# Defect formation energy, maximum shift of a host atom and outward shift of the neighbours of bismuth vacancies, calculated values

The table lists the defect formation energy, maximum shift of a host atom and outward shift of the neighbours of 15 bismuth vacancies, calculated with PET-OMat-S in UPET.

\begin{tabular}{lrrrrr}
\hline
crystal & crystal structure & defect & defect formation energy (eV) & max. shift of a host atom (Å) & mean outward shift of neighbours (Å) \\
\hline
LiBiO3 & R-3 & Bi vacancy, cell of 39 atoms & 9.20 & 0.733 & 0.332 \\
PbBi2Se4 & – & Bi vacancy, sheet, cell of 27 atoms & 2.01 & 1.026 & 0.273 \\
CsBi & P2\_1/c & Bi vacancy (site 3 of 4), cell of 31 atoms & 0.07 & 0.244 & 0.173 \\
Bi2SeO2 & I4/mmm & Bi vacancy, cell of 24 atoms & 3.89 & 0.170 & 0.167 \\
YPtBi & half-Heusler & Bi vacancy, cell of 23 atoms & 2.94 & 0.077 & 0.077 \\
MgCuBi & half-Heusler & Bi vacancy, cell of 23 atoms & 2.04 & 0.149 & 0.052 \\
Bi2Sb2Te5Se & – & Bi vacancy, sheet, cell of 19 atoms & 1.66 & 1.804 & 0.046 \\
Na6TlBi & R-3m & Bi vacancy, cell of 31 atoms & 1.59 & 0.236 & 0.035 \\
KBi2 & cubic Laves & Bi vacancy, cell of 23 atoms & 0.49 & 0.091 & 0.032 \\
InBi2SbTe6 & – & Bi vacancy (site 1 of 2), sheet, cell of 19 atoms & 1.79 & 1.794 & 0.019 \\
SrBi2O6 & P-31m & Bi vacancy, cell of 26 atoms & 8.19 & 0.943 & 0.012 \\
LaLuPt2Bi2 & R3m & Bi vacancy (10-fold site), cell of 23 atoms & 2.66 & 0.183 & 0.005 \\
PtBi2 & Pa-3 & Bi vacancy, cell of 23 atoms & 1.40 & 0.365 & -0.023 \\
Lu2AgIrBi2 & R3m & Bi vacancy (4-fold site), cell of 23 atoms & 2.72 & 0.160 & -0.056 \\
KBiF6 & Ia-3 & Bi vacancy, cell of 31 atoms & 14.54 & 1.085 & -0.449 \\
\hline
\end{tabular}

The maximum shift of a host atom and the outward shift of the neighbours of these crystals do not appear to be related in any systematic way. Of all entries, the maximum shift of a host atom is largest for the Bi vacancy in Bi2Sb2Te5Se, at 1.804 Å, and smallest for the Bi vacancy in YPtBi, at 0.077 Å.